# Calculated gap between filled and empty levels and substitution energy of rhodium-doped crystals

All gap between filled and empty levels and substitution energy values for the 11 rhodium-doped crystals below were calculated in VASP at the r2SCAN level.

```
crystal    crystal structure                      defect  gap between filled and empty levels (eV)  substitution energy (eV)
HfO2                P4_2/nmc  Rh-doped, cell of 24 atoms                                      0.96                    10.186
ZrO2                  P2_1/c  Rh-doped, cell of 24 atoms                                      0.51                     9.944
Si2N2O                Cmc2_1  Rh-doped, cell of 30 atoms                                      1.02                     7.910
MgO                rock salt  Rh-doped, cell of 54 atoms                                      1.00                     5.984
GaN                 wurtzite  Rh-doped, cell of 36 atoms                                      0.00                     4.863
ZnO                 wurtzite  Rh-doped, cell of 36 atoms                                      0.39                     3.912
InN                 wurtzite  Rh-doped, cell of 36 atoms                                      0.00                     3.552
ZnS                   P6_3mc  Rh-doped, cell of 36 atoms                                      0.83                     2.567
GaSb             zinc blende  Rh-doped, cell of 32 atoms                                      0.00                     1.272
Cu2ZnSnS4                I-4  Rh-doped, cell of 32 atoms                                      0.00                     1.159
GeTe                     R3m  Rh-doped, cell of 32 atoms                                      0.00                     0.461
```

A mean gap between filled and empty levels of 0.78 eV is found for the 5 crystals that contain oxygen, against 0.14 eV for all other entries. In general, a larger gap between filled and empty levels goes along with a higher substitution energy in this set. Rh-doped ZnS and Rh-doped GaN go against this: Rh-doped ZnS has the larger gap between filled and empty levels of the two (0.83 eV against 0.00 eV), yet its substitution energy is lower (2.567 eV against 4.863 eV).

Only neutral defects are treated, and the energies assume that atoms are exchanged with the pure elements.